Crystals of space group Fm-3m: computed volume per atom and net spin moment per atom

The calculations covered 10 crystals of space group Fm-3m. They were done in VASP 6.6.1 with r2SCAN. The table records the volume per atom and net spin moment per atom for each.

```
crystal	volume per atom (Å³)	net moment per atom (μB)
Mg2FeBr6	27.0	0.470
Cu3Ru	12.3	0.422
Ni7Sb	11.6	0.407
ZrCoF6	16.3	0.375
K2ReBr6	31.7	0.333
Sr2RuBiO6	14.7	0.300
Cs2CrF6	19.7	0.222
Ba2RuSnO6	13.6	0.212
Ba2WMoO6	13.5	0.200
Li6VCl8	17.7	0.200
```

The mean net spin moment per atom was 0.237 μB for the 3 crystals that contain oxygen. It was 0.347 μB for all other crystals. Knowing the net spin moment per atom did not help to predict the volume per atom here. The two were not clearly related.